### A table of formation energy and refractive index for crystals of two elements

For 8 crystals of two elements, the formation energy and refractive index were calculated with r2SCAN using the unnamed code, and the results are collected in the following table.

<table>
<tr><th>crystal</th><th>structure</th><th>formation energy (eV/atom)</th><th>long-wavelength refractive index</th></tr>
<tr><td>SrS</td><td>rock salt</td><td>-2.4879</td><td>2.067</td></tr>
<tr><td>GeO2</td><td>rutile</td><td>-1.8182</td><td>2.002</td></tr>
<tr><td>MgS2</td><td>P6_3/mmc</td><td>-1.0225</td><td>2.326</td></tr>
<tr><td>GaP</td><td>wurtzite</td><td>-0.5169</td><td>3.031</td></tr>
<tr><td>SnO2</td><td>P4_2/nmc</td><td>-1.6908</td><td>2.179</td></tr>
<tr><td>GeO2</td><td>P6_222</td><td>-1.6848</td><td>1.613</td></tr>
<tr><td>PbF3</td><td>Fm-3m</td><td>-2.2775</td><td>1.637</td></tr>
<tr><td>BAs</td><td>wurtzite</td><td>-0.0983</td><td>3.025</td></tr>
</table>

BAs has the highest formation energy in the table, -0.0983 eV/atom, and SrS the lowest formation energy, -2.4879 eV/atom. On the whole, a higher formation energy goes with a higher refractive index in this table. GeO2 (P6_222) and SrS run against this tendency: the formation energy of GeO2 (P6_222) is higher (-1.6848 eV/atom against -2.4879 eV/atom), yet its refractive index is lower (1.613 against 2.067).